The workflow computed Young's modulus and maximum zone-centre phonon frequency without LO shift for 11 crystals that contain iron. It used PET-OMat-S as the method and UPET as the program. The results are collected in the following table. The chemical formula alone gives the mean atomic mass. It is listed for reference, not as a calculated result.

```
crystal     structure  Young's modulus (GPa)  max. phonon at Γ, no LO shift (cm⁻¹)  mean atomic mass (u)
Sc2FeSbO6          Cm                     65                                683.47                  36.4
ZnFe2Se4       spinel                     75                                265.81                  70.4
GdGa2Fe          Cmmm                     97                                293.29                  88.1
FePd4Pt3       I4/mmm                    156                                219.14                 133.3
CaMgFe4O8         R3m                    176                                634.03                  29.7
Mn2Fe2N          Cmmm                    195                                642.82                  47.1
MnFeCo3Ni3       Pmm2                    207                                279.45                  58.0
FeCo2Pt4         R-3m                    229                                245.30                 136.3
Fe3Pt2Re3        Amm2                    289                                222.19                 139.5
Fe3Co5B4         Amm2                    316                                539.21                  42.1
Fe2Ir7          P-31m                    349                                234.80                 161.9
```

The maximum zone-centre phonon frequency without LO shift is highest for Sc2FeSbO6 (683.47 cm⁻¹) and lowest for FePd4Pt3 (219.14 cm⁻¹). As a rule, the mean atomic mass is lower in crystals whose maximum zone-centre phonon frequency without LO shift is higher. The tendency does not hold for every pair. For Fe2Ir7, the maximum zone-centre phonon frequency without LO shift is higher than for FePd4Pt3 (234.80 cm⁻¹ and 219.14 cm⁻¹), but the mean atomic mass is higher (161.9 u and 133.3 u).